Below are volume per atom, lattice parameter c and formation energy for 13 crystals of space group P321 that contain fluorine. The values come from PBE+U calculations run in VASP. The formula alone gives the mean atomic mass. It is not an output of the calculations.

| crystal | mean atomic mass (u) | volume per atom (Å³) | c (Å) | formation energy (eV/atom) |
|---|---|---|---|---|
| LiVCoF6 | 25.64 | 11.3 | 4.57 | −2.94 |
| LiMnAlF6 | 22.54 | 11.3 | 4.77 | −3.45 |
| NaMn2F6 | 27.43 | 13.2 | 4.80 | −2.90 |
| LiMnGaF6 | 27.29 | 11.9 | 4.81 | −3.04 |
| LiMnInF6 | 32.30 | 13.1 | 4.85 | −2.96 |
| LiMnBiF6 | 42.76 | 14.4 | 4.90 | −2.88 |
| NaMnPbF6 | 44.35 | 15.5 | 4.95 | −2.79 |
| VMnTlF6 | 47.14 | 15.2 | 4.97 | −2.79 |
| AlTlCoF6 | 44.92 | 14.1 | 5.04 | −2.82 |
| NaMnFeF6 | 27.53 | 13.8 | 5.08 | −2.88 |
| Na6Ti2CrF18 | 23.25 | 14.5 | 5.18 | −3.32 |
| KNaMnF6 | 25.67 | 16.5 | 5.76 | −2.88 |
| K6TiCr2F18 | 26.98 | 19.3 | 5.84 | −3.18 |

LiMnAlF6 11.3 Å³, LiMnGaF6 11.9 Å³, LiMnInF6 13.1 Å³. Down the group, the volume per atom rises at each step. As a rule, where the lattice parameter c is larger, the volume per atom is larger too. Against the trend, NaMnFeF6 has a larger lattice parameter c than NaMnPbF6, 5.08 Å against 4.95 Å, and a volume per atom that is smaller, 13.8 Å³ against 15.5 Å³. Of the crystals listed, 5 contain lithium. For them the volume per atom averages 12.4 Å³. The remaining crystals average 15.3 Å³.